## Density and volume per atom in a set of crystals of two elements

Listed here are 13 crystals of two elements with their density and volume per atom, calculated at the PBE level using the unnamed plane-wave code.

```
crystal	structure	density (g/cm³)	volume per atom (Å³)
NaBe2	P4/mmm	1.12	20.3
CaF	Cmmm	2.12	23.1
LiF	P6_222	2.31	9.3
NaZr2	cubic Laves	4.31	26.4
SbP5	P6/mmm	4.35	17.6
As3Se2	R-3c	5.31	23.9
AsI	CsCl type	6.45	26.0
Hf2B5	P-3m1	8.82	11.1
Ba2Ir	P6/mmm	9.12	28.4
BiAs	CsCl type	9.35	25.2
Bi3H	P6_3/mmc	9.82	26.5
TiW2	P6_3/mmc	13.81	16.6
Re2B	Pnnm	17.05	12.4
```

The volume per atom is largest for Ba2Ir and smallest for LiF, with values of 28.4 Å³ and 9.3 Å³. Sorting the crystals by density does not bring their volumes per atom into any recognizable pattern. The mean atomic mass divided by the volume per atom gives the density. If the mass is in u and the volume in Å³, the result must be multiplied by 1.6605 to obtain g/cm³.